## Minimum direct gaps of crystals of space group P3m1 that contain nitrogen

I calculated the minimum direct gaps of 6 crystals of space group P3m1 that contain nitrogen with RPBE in VASP, and the results are in the table below. The structures used here come from an earlier relaxation with PBEsol, not with the method used for these values. The mean atomic mass is given by the formula alone, so it is not a calculated result.

| crystal | minimum direct gap (eV) | mean atomic mass (u) |
|---|---|---|
| ScAlN2 | 3.25 | 25 |
| GaAlN2 | 2.82 | 31 |
| ScGaN2 | 2.53 | 36 |
| YAlN2 | 2.66 | 36 |
| InAlN2 | 0.72 | 42 |
| GaInN2 | 0.29 | 53 |

Of all the crystals here, ScAlN2 has the largest minimum direct gap (3.25 eV), while GaInN2 has the smallest (0.29 eV). Crystals with a higher mean atomic mass mostly have a smaller minimum direct gap.